The outward shift of the neighbours and maximum shift of a host atom of point defects in crystals that contain mercury

I used VASP 6.6.1 with PBEsol to calculate the outward shift of the neighbours and maximum shift of a host atom for 12 point defects in crystals that contain mercury. The table gives the values I obtained.

```
crystal	crystal structure	defect	mean outward shift of neighbours (Å)	max. shift of a host atom (Å)
ZnHgS2	Cm	S vacancy (next to 3 Hg and 1 Zn), +0.5% biaxial strain in the (10-10) plane, cell of 31 atoms	-0.31	0.6
CdHg3Te4	R3m	Hg vacancy (site 1 of 3), cell of 31 atoms	-0.27	0.3
ZnHg4Te5	R3m	Te vacancy (site 1 of 5), cell of 29 atoms	-0.19	2.4
Cd5HgSeS5	P3m1	Cd vacancy (site 1 of 5), cell of 35 atoms	-0.12	0.2
Cd3Hg3Se5S	P3m1	S-on-Se antisite (site 1 of 5), cell of 36 atoms	-0.09	0.1
K2Hg2BiSb	P-6m2	Hg-on-Bi antisite, cell of 24 atoms	-0.05	0.1
KHgSb	P6_3/mmc	K vacancy, cell of 23 atoms	-0.03	0.1
ZnCd2HgTe4	P3m1	Hg-on-Cd antisite (site 2 of 2), cell of 32 atoms	0.01	0.0
Hg3Te2Se	P3m1	Hg-on-Te antisite (site 2 of 2), cell of 24 atoms	0.05	0.3
Hg3TeS2	P3m1	Hg-on-Te antisite, cell of 24 atoms	0.09	0.2
HgSe	P3_121	Se-on-Hg antisite, cell of 24 atoms	0.15	0.4
Cd2HgTeS2	P3m1	Te-on-Hg antisite, cell of 24 atoms	0.23	1.4
```

Comparing the outward shift of the neighbours with the maximum shift of a host atom, I did not see a consistent pattern in these crystals. Averaged over the 3 crystals that contain zinc, the outward shift of the neighbours is −0.16 Å. For the remaining crystals the average is 0.00 Å. I found the largest outward shift of the neighbours for the Te-on-Hg antisite in Cd2HgTeS2, at 0.23 Å, while the smallest belongs to the S vacancy in ZnHgS2, at −0.31 Å.